# Computed effective electron mass, minimum direct gap and effective hole mass for crystals that contain aluminium

Here we report calculated effective electron mass, minimum direct gap and effective hole mass for 15 crystals that contain aluminium. All values come from PBE+D3(BJ) calculations run in CP2K 2026.2. Before the calculations reported here, each structure was relaxed with PBE.

| crystal | structure | electron mass (mₑ) | minimum direct gap (eV) | hole mass (mₑ) |
|---|---|---|---|---|
| AlGaCu2Te4 | I-4 | 0.05 | 0.40 | 0.126 |
| Al3In2As5 | C2 | 0.06 | 0.83 | 0.165 |
| Al3In2As3P2 | R3m | 0.08 | 0.72 | 0.203 |
| AlGa3In3P7 | R3m | 0.08 | 0.67 | 0.183 |
| AlGaSbP | Cm | 0.11 | 0.47 | 0.462 |
| Al2GaInS6 | R3 | 0.13 | 1.33 | 0.682 |
| Al4SbAs3 | P-43m | 0.13 | 0.74 | 0.191 |
| Al4Sb2AsP | P-42m | 0.14 | 0.65 | 0.202 |
| AlCuS2 | I-42d | 0.20 | 1.50 | 0.715 |
| AlInO3 | R3c | 0.27 | 2.25 | 2.635 |
| GaAl3N4 | Pm | 0.27 | 3.44 | 0.696 |
| AlGaO3 | Cm | 0.31 | 3.05 | 4.059 |
| Al5BP6 | Cm | 0.40 | 1.22 | 0.409 |
| AlB2N3 | Imm2 | 0.41 | 3.32 | 0.751 |
| Ba3AlAs3 | Cmce | 0.66 | 0.72 | 0.745 |

On the whole, the effective electron mass rises with the effective hole mass. Compare AlCuS2 and Al5BP6. AlCuS2 has the larger effective hole mass, 0.715 mₑ against 0.409 mₑ, yet the effective electron mass of AlCuS2, at 0.20 mₑ, is smaller than the 0.40 mₑ of Al5BP6. Although their effective hole mass is nearly identical, 0.751 mₑ for AlB2N3 and 0.745 mₑ for Ba3AlAs3, the two differ clearly in effective electron mass, with 0.41 mₑ and 0.66 mₑ.